This table presents the mean nearest-neighbour distance, formation energy and Fermi velocity of 11 crystals of two elements. The values were computed with optB88-vdW using VASP.

| crystal | mean nearest-neighbour distance (Å) | formation energy (eV/atom) | mean Fermi velocity (×10⁵ m/s) |
|---|---|---|---|
| Ca2N (R-3m) | 2.418 | -0.971 | 4.497 |
| TiMo (CsCl type) | 2.732 | -0.068 | 4.081 |
| AlAu2 (I4/mmm) | 2.759 | -0.322 | 11.714 |
| Ga2Pt (antifluorite) | 2.604 | -0.555 | 9.245 |
| Mg2Pt (antifluorite) | 2.706 | -0.732 | 9.712 |
| MnAs (NiAs type) | 2.512 | -0.206 | 3.508 |
| Zr3Cu (Cu3Au type) | 3.041 | 0.013 | 2.940 |
| NbSi (Cmmm) | 2.607 | -0.238 | 6.849 |
| NiTe (NiAs type) | 2.675 | -0.166 | 4.733 |
| AlFe (CsCl type) | 2.484 | -0.371 | 3.136 |
| In3Rh (Cu3Au type) | 3.081 | 0.087 | 4.779 |

The mean nearest-neighbour distance ranges from 2.418 Å for Ca2N to 3.081 Å for In3Rh. As a rule, those crystals whose mean nearest-neighbour distance is larger also have a formation energy that is higher. Not every pair follows the trend. Mg2Pt, whose mean nearest-neighbour distance is larger than that of MnAs (2.706 Å versus 2.512 Å), has a formation energy of -0.732 eV/atom, which is lower than the -0.206 eV/atom found for MnAs. With mean nearest-neighbour distances of 2.732 Å and 2.706 Å, TiMo and Mg2Pt are almost alike in this respect, whereas their formation energies, -0.068 eV/atom and -0.732 eV/atom, are clearly apart.